# Calculated maximum zone-centre phonon frequency without LO shift, electron–phonon coupling constant, phonon-limited resistivity at 300 K and Fermi velocity of crystals of space group I4/mmm

I calculated the maximum zone-centre phonon frequency without LO shift, electron–phonon coupling constant, phonon-limited resistivity at 300 K and Fermi velocity of 7 crystals of space group I4/mmm with r2SCAN, using the unnamed code, and put the results in the table below.

```
crystal  max. phonon at Γ, no LO shift (cm⁻¹)  electron–phonon coupling λ  resistivity from phonons at 300 K (μΩ cm)  mean Fermi velocity (×10⁵ m/s)
Au3Pd                                  164.80                         0.1                                       2.52                            9.88
InNi2Cu                                249.24                         0.1                                       4.55                            6.83
HfH2                                  1412.42                         0.2                                      13.09                            5.14
CuPd2                                  220.38                         0.2                                       5.36                            3.35
Zr3In                                  202.36                         0.5                                      42.93                            3.33
PdPt3                                  201.10                         0.6                                      14.29                            3.23
MgZr3                                  267.58                         0.3                                      67.34                            2.49
```

Crystals with a higher Fermi velocity mostly have a lower phonon-limited resistivity at 300 K, though not in every case. I'd point to HfH2 and CuPd2 as one exception. The Fermi velocity is 5.14 ×10⁵ m/s for HfH2 and 3.35 ×10⁵ m/s for CuPd2, while the phonon-limited resistivity at 300 K is 13.09 μΩ cm for HfH2 and 5.36 μΩ cm for CuPd2, so the phonon-limited resistivity at 300 K of HfH2 is higher despite its higher Fermi velocity.